This table gives calculated formation energy, mean nearest-neighbour distance and density of states near the Fermi level for 8 crystals that contain niobium. The calculations used PBEsol and were run in VASP.

\begin{tabular}{lrrr}
\hline
crystal & formation energy (eV/atom) & mean nearest-neighbour distance (Å) & DOS within 0.2 eV of the Fermi level (states/eV per atom) \\
\hline
NbAlRhRu (P4mm) & -0.6217 & 2.603 & 0.638 \\
NbWSiGe (Pmm2) & -0.1718 & 2.561 & 0.508 \\
NbCoSi (P-62m) & -0.7064 & 2.423 & 0.851 \\
Nb2SN (P6\_3/mmc) & -1.0752 & 2.275 & 0.684 \\
Ba2NbBiO6 (P4/mmm) & -2.4345 & 2.246 & 0.127 \\
Nb5CN4 (R-3m) & -1.1072 & 2.184 & 0.429 \\
HfTi2NbN4 (P2/m) & -1.7690 & 2.144 & 0.413 \\
NbCrN2 (P4/mmm) & -0.8830 & 2.109 & 0.446 \\
\hline
\end{tabular}

There is a general tendency for the formation energy to be higher when the density of states near the Fermi level is higher. Against this tendency, the formation energy of NbCoSi is lower than that of NbWSiGe, -0.7064 eV/atom as opposed to -0.1718 eV/atom, even though NbCoSi has the higher density of states near the Fermi level of the two (0.851 states/eV per atom as opposed to 0.508 states/eV per atom). The highest density of states near the Fermi level belongs to NbCoSi (0.851 states/eV per atom), the lowest to Ba2NbBiO6 (0.127 states/eV per atom).